### Calculated lattice parameter b and lattice parameter a of crystals of space group Cm

For 9 crystals of space group Cm, the lattice parameter b and lattice parameter a given here were calculated with PW91, using VASP. The mean atomic mass is included for reference. It is derived from the composition, not calculated.

| crystal | b (Å) | a (Å) | mean atomic mass (u) |
|---|---|---|---|
| Ge3TeSeS | 4.0190 | 17.6948 | 76.1 |
| Si5GeSn2 | 4.0818 | 15.1640 | 56.3 |
| SiGe3Sn4 | 4.3545 | 16.2219 | 90.1 |
| SiSn | 4.2855 | 14.1852 | 73.4 |
| Al2AsP | 3.9709 | 13.1637 | 40.0 |
| Si3Ge3Pb2 | 4.1942 | 13.8735 | 89.6 |
| Si3Ge3Sn2 | 4.1488 | 13.6965 | 67.4 |
| Ga4Sb2AsP | 4.1875 | 13.8435 | 78.5 |
| SiGe | 3.9730 | 13.1603 | 50.4 |

The largest lattice parameter b in the table belongs to SiGe3Sn4 (4.3545 Å), the smallest to Al2AsP (3.9709 Å). In general, a higher mean atomic mass goes together with a larger lattice parameter b in this set, although the relation is not strict. The tendency does not hold for Ge3TeSeS and Si3Ge3Sn2. With a mean atomic mass of 76.1 u, Ge3TeSeS exceeds Si3Ge3Sn2 (67.4 u) in this respect, but its lattice parameter b of 4.0190 Å is smaller than that of Si3Ge3Sn2, which is 4.1488 Å. For the subset of 4 crystals that contain tin, the average lattice parameter b amounts to 4.2176 Å, whereas the other crystals give an average of 4.0689 Å.